Calculated maximum atomic spin moment and distance to the site's neighbours in point defects in crystals that contain barium

The table lists maximum atomic spin moment and distance to the site's neighbours for 11 point defects in crystals that contain barium. All values were calculated with PBE in the unnamed plane-wave code.

```
crystal       crystal structure                      defect  max. spin moment of an atom (μB)  mean distance to neighbours (Å)
BaSnP2O8                   C2/m                      25% Si                               0.3                             1.63
BaTi2PbO6                  Imm2                    12.5% Fe                               2.8                             1.86
Ba2NaCu2AgO4                P-1  Pd-doped, cell of 30 atoms                               0.4                             1.98
BaTiO3                 P6_3/mmc  Fe-doped, cell of 30 atoms                               3.1                             1.99
Ba2LaSbO6                   R-3   N-doped, cell of 40 atoms                               0.6                             2.06
Ba2SrZr2SnO9               Cmmm   N-doped, cell of 30 atoms                               0.6                             2.13
BaS2                       C2/c                    6.25% As                               0.2                             2.26
Ba2YCu3O8                P4/mmm  Eu-doped, cell of 28 atoms                               6.1                             2.59
Ba2NaOsO6                 Fm-3m  Cs-doped, cell of 40 atoms                               0.0                             3.07
Ba2YInTe5                Cmc2_1  Sb-doped, cell of 36 atoms                               0.3                             3.09
BaSr                  CsCl type  Eu-doped, cell of 32 atoms                               7.1                             4.15
```

At 7.1 μB, Eu-doped BaSr has the largest maximum atomic spin moment in the table. At the other end stands Cs-doped Ba2NaOsO6, with 0.0 μB. In this table the maximum atomic spin moment and the distance to the site's neighbours show no clear relation.